Table of density, volume per atom and band gap for crystals of space group P3m1

The table lists the density, volume per atom and band gap of 10 crystals of space group P3m1, calculated with r2SCAN+D3(BJ) in GPAW. Values of the mean atomic mass were obtained from the formula, not from the calculations.

| crystal | mean atomic mass (u) | density (g/cm³) | volume per atom (Å³) | band gap (eV) |
|---|---|---|---|---|
| TaMoTe2Se2 | 115.01 | 8.1 | 23.706 | 0.0 |
| TiPtSe3S | 85.32 | 6.7 | 21.183 | 0.0 |
| TiSn2Se5S | 79.13 | 5.4 | 24.232 | 0.3 |
| Ga7InSe8 | 77.17 | 5.1 | 25.136 | 1.3 |
| Ga3As2P | 65.00 | 5.0 | 21.793 | 1.4 |
| AlGaTlP3 | 65.67 | 4.9 | 22.342 | 1.0 |
| GaB2As2P | 45.36 | 4.8 | 15.717 | 0.8 |
| GaIn2SeS3 | 67.79 | 4.6 | 24.606 | 0.0 |
| Zn2CdS3 | 56.56 | 4.5 | 20.968 | 2.0 |
| MgCdSeS | 61.94 | 4.1 | 25.307 | 2.0 |

A higher mean atomic mass is mostly accompanied by a higher density in this table. GaIn2SeS3 and Ga3As2P do not follow this trend. GaIn2SeS3 has the higher mean atomic mass (67.79 u against 65.00 u), but its density is lower (4.6 g/cm³ against 5.0 g/cm³). The heavier atoms of GaIn2SeS3 do not make it denser than Ga3As2P, because its volume per atom of 24.606 Å³ is sufficiently larger than the 21.793 Å³ of Ga3As2P. TaMoTe2Se2 has the highest density of all entries, 8.1 g/cm³, while MgCdSeS has the lowest density, 4.1 g/cm³.